Table of volume per atom, maximum atomic spin moment and formation energy for crystals of three elements

This table reports the volume per atom, maximum atomic spin moment and formation energy of 8 crystals of three elements, calculated with PBE using VASP 6.6.1. Unlike the other columns, the mean atomic mass comes from the formula alone, not from the calculations.

```json
[
  {"crystal": "BaMn9Sn4", "structure": "I4/mcm", "volume per atom (Å³)": 17.7, "max. spin moment of an atom (μB)": 2.96, "formation energy (eV/atom)": 0.10, "mean atomic mass (u)": 79.04},
  {"crystal": "MnCd2Sn2", "structure": "Imma", "volume per atom (Å³)": 23.9, "max. spin moment of an atom (μB)": 3.39, "formation energy (eV/atom)": 0.16, "mean atomic mass (u)": 103.44},
  {"crystal": "Al5FeNi", "structure": "Amm2", "volume per atom (Å³)": 14.0, "max. spin moment of an atom (μB)": 0.00, "formation energy (eV/atom)": -0.38, "mean atomic mass (u)": 35.64},
  {"crystal": "FeRhSi", "structure": "Pnma", "volume per atom (Å³)": 12.6, "max. spin moment of an atom (μB)": 2.30, "formation energy (eV/atom)": -0.49, "mean atomic mass (u)": 62.28},
  {"crystal": "Y2MgFe2", "structure": "P4/mbm", "volume per atom (Å³)": 21.1, "max. spin moment of an atom (μB)": 2.06, "formation energy (eV/atom)": -0.01, "mean atomic mass (u)": 62.76},
  {"crystal": "Co2Mo3C", "structure": "P4_132", "volume per atom (Å³)": 12.5, "max. spin moment of an atom (μB)": 1.14, "formation energy (eV/atom)": 0.00, "mean atomic mass (u)": 69.62},
  {"crystal": "AlFe4Mo10", "structure": "Amm2", "volume per atom (Å³)": 14.3, "max. spin moment of an atom (μB)": 1.57, "formation energy (eV/atom)": -0.02, "mean atomic mass (u)": 80.66},
  {"crystal": "Ca2InCo2", "structure": "C2", "volume per atom (Å³)": 21.3, "max. spin moment of an atom (μB)": 0.91, "formation energy (eV/atom)": -0.03, "mean atomic mass (u)": 62.57}
]
```

At the upper end of the range of formation energy lies MnCd2Sn2 with 0.16 eV/atom, and at the lower end FeRhSi with -0.49 eV/atom. Moving to entries with a higher formation energy, one usually finds that the mean atomic mass is higher as well.

Compared with AlFe4Mo10, Co2Mo3C has a higher formation energy (0.00 eV/atom vs. -0.02 eV/atom) and still a lower mean atomic mass (69.62 u vs. 80.66 u), contrary to the trend. A mean formation energy of -0.23 eV/atom is found for the 4 entries that contain iron, while the remaining entries give 0.06 eV/atom.